## Maximum gap near the Fermi level and maximum atomic spin moment for a set of point defects in crystals that contain copper

We calculated the maximum gap near the Fermi level and maximum atomic spin moment for 10 point defects in crystals that contain copper and collected the results in the table below. The method was HSE06, and the program was the unnamed code. We did not relax the structures in this step. They had already been relaxed with r2SCAN.

```
crystal,crystal structure,defect,max. gap near the Fermi level (eV),max. spin moment of an atom (μB)
Cu2GeO4,I4_1/amd,"S-doped, cell of 28 atoms",2.427,0.8
CuPbAsO4,P-1,"Cu-on-Pb antisite, cell of 28 atoms",2.345,0.8
ScGaCu2O4,P-3m1,"Ga vacancy, cell of 31 atoms",1.876,0.3
MgCu2SiS4,Pmn2_1,"Cl-doped, cell of 32 atoms",1.563,0.3
GaCuSe2,I-42d,"Ru-doped, cell of 40 atoms",1.040,2.1
Cu2SiS3,Cc,"V-doped, cell of 36 atoms",0.956,1.3
Cu2ZnSnS4,I-4,"W-doped, cell of 32 atoms",0.943,1.2
CdCuAgSiTe4,I-4,"Bi-doped, cell of 40 atoms",0.661,0.1
Cu2ZnSnSe4,I-4,"Re-doped, cell of 40 atoms",0.656,0.6
GaCuHg2Se4,I-4,"Ni-doped, cell of 40 atoms",0.299,1.5
```

Sorting the crystals by maximum gap near the Fermi level did not put the maximum atomic spin moment in any clear order. Looking down the maximum atomic spin moment column, we found the largest value for Ru-doped GaCuSe2 (2.1 μB) and the smallest for Bi-doped CdCuAgSiTe4 (0.1 μB). It was also useful to average by group. For the 3 crystals that contain selenium, the mean maximum atomic spin moment came to 1.4 μB, compared with 0.7 μB for the remaining crystals.